## Calculated volume per atom and density of crystals of space group Cc

The table below holds the volume per atom and density for 8 crystals of space group Cc. All values are computed with PET-MAD-S 1.6 in UPET 0.3.1.

```
crystal    volume per atom (Å³)  density (g/cm³)
Al2InN3                    11.9              4.9
ZnPdIr2B2                  12.3             13.0
YAlGaN3                    12.8              4.9
Ga2O3                      13.3              4.7
Ga2S3                      21.9              3.6
Ga2Se3                     25.2              5.0
Ga2TeSeS                   27.4              4.6
Ga2Te3                     31.9              5.4
```

In this table I see no clear relation between the volume per atom and the density. To get the density in g/cm³, I divide the mean atomic mass in u by the volume per atom in Å³ and multiply by 1.6605. I find the largest volume per atom for Ga2Te3 (31.9 Å³) and the smallest volume per atom for Al2InN3 (11.9 Å³).